Crystals of four elements compared by volume per atom and density

Below are the volume per atom and density of 8 crystals of four elements. Each value comes from an rVV10 calculation carried out in the unnamed code.

```
crystal       structure  volume per atom (Å³)  density (g/cm³)
Zr4Ti4CdAg3        I4mm                  19.8             6.94
ZrWSe3S           P-3m1                  22.9             6.59
Cd6Sn2Te3Se5         Pm                  27.0             6.49
GaGe2BiTe5         P3m1                  30.5             6.42
BiSbAs2O8            Pm                  15.1             5.58
Sn4Te3Se4S           Pm                  30.4             5.49
GeSnSeS          Pmc2_1                  25.6             4.91
LiCoH4O4            P-1                   7.2             3.10
```

The density ranges from 3.10 g/cm³ for LiCoH4O4 up to 6.94 g/cm³ for Zr4Ti4CdAg3. Knowing the volume per atom of one of these crystals tells us little about its density. To obtain the density, divide the mean atomic mass in u by the volume per atom in Å³ and multiply by 1.6605, which gives the value in g/cm³.